Results for crystals that contain tungsten, mean nearest-neighbour distance and formation energy

With PET-MAD-S 1.6 in UPET, the mean nearest-neighbour distance and formation energy were calculated for 7 crystals that contain tungsten. The results are listed in the table.

<table>
<tr><th>crystal</th><th>mean nearest-neighbour distance (Å)</th><th>formation energy (eV/atom)</th></tr>
<tr><td>WMoC2 (R-3m)</td><td>2.1770</td><td>0.17</td></tr>
<tr><td>TaW2Mo3 (Pm)</td><td>2.7319</td><td>−0.05</td></tr>
<tr><td>LaWAs3 (R-3c)</td><td>2.6140</td><td>−0.51</td></tr>
<tr><td>Ta3WN2 (Imm2)</td><td>2.1367</td><td>−0.75</td></tr>
<tr><td>AgW3 (Cu3Au type)</td><td>2.8111</td><td>0.66</td></tr>
<tr><td>V3WN4 (P-3m1)</td><td>2.0774</td><td>−1.08</td></tr>
<tr><td>TiW4 (Fmmm)</td><td>2.7388</td><td>−0.05</td></tr>
</table>

At the top of the range in mean nearest-neighbour distance stands AgW3, with 2.8111 Å. At the bottom stands V3WN4, with 2.0774 Å. When the crystals are compared, a larger mean nearest-neighbour distance is usually matched by a higher formation energy. One exception is TaW2Mo3 compared with WMoC2: TaW2Mo3 has the larger mean nearest-neighbour distance of the two (2.7319 Å against 2.1770 Å), yet its formation energy is lower (−0.05 eV/atom against 0.17 eV/atom).